I calculated the volume per atom and formation energy for 12 crystals of space group Pm-3m with PET-MAD-S 1.6, using UPET, and list the results below.

| crystal | volume per atom (Å³) | formation energy (eV/atom) |
|---|---|---|
| Be3NF3 | 6.8 | −2.326 |
| Zr4BN3 | 12.7 | −1.677 |
| TiNb3N4 | 10.5 | −1.342 |
| HfNb3N4 | 11.0 | −1.326 |
| ZrNb3N4 | 11.1 | −1.316 |
| TiTa3C4 | 10.9 | −0.849 |
| Nb4C3N | 11.3 | −0.804 |
| Pb4Te3Se | 33.9 | −0.541 |
| Ti3AlB | 15.5 | −0.413 |
| Mg8Si3Ge | 21.2 | −0.245 |
| Li4Mg8GaAg3 | 18.0 | −0.210 |
| Ga3InP4 | 17.8 | −0.003 |

The formation energy is highest for Ga3InP4 and lowest for Be3NF3. Crystals with a larger volume per atom mostly have a higher formation energy as well.

Zr4BN3 goes against this. Its volume per atom is larger than that of TiTa3C4 (12.7 Å³ against 10.9 Å³), yet its formation energy is lower (−1.677 eV/atom against −0.849 eV/atom). Mean formation energy: −1.465 eV/atom for the 6 crystals that contain nitrogen, −0.377 eV/atom for the rest. Replacing one element by the next in its group does not shift the formation energy consistently (TiNb3N4 −1.342 eV/atom, ZrNb3N4 −1.316 eV/atom, HfNb3N4 −1.326 eV/atom).